Crystals that contain chromium: maximum atomic spin moments

For 13 crystals that contain chromium, the maximum atomic spin moments given below were obtained from LDA calculations carried out in GPAW. No calculation is needed for the mean atomic mass, which follows from the composition given by the formula.

| crystal | structure | max. spin moment of an atom (μB) | mean atomic mass (u) |
|---|---|---|---|
| CrB2 | P6/mmm | 0.000 | 24.54 |
| V2MnCrO8 | C2/m | 3.312 | 28.07 |
| Cr2O3 | R-3c | 2.159 | 30.40 |
| Cr2S3 | R-3 | 2.113 | 40.03 |
| CrCl2 | Pnn2 | 3.202 | 40.97 |
| HfTi2CrN4 | P2/m | 1.341 | 47.78 |
| Cr2As | P4/nmm | 0.962 | 59.64 |
| CrNiAs | P-62m | 1.271 | 61.87 |
| HfCrC2 | R-3m | 0.000 | 63.63 |
| Cr2CuSe4 | spinel | 2.490 | 69.06 |
| CrGa4Fe2WGe4 | I-42m | 1.599 | 76.41 |
| CrRh3 | Cu3Au type | 1.353 | 90.18 |
| Cr2SiGeTe6 | R3 | 2.716 | 97.03 |

Maximum atomic spin moment and mean atomic mass do not appear to be related in any clear way here. For HfTi2CrN4 and CrRh3, the maximum atomic spin moment is almost the same (1.341 μB versus 1.353 μB), whereas the mean atomic mass differs clearly (47.78 u versus 90.18 u).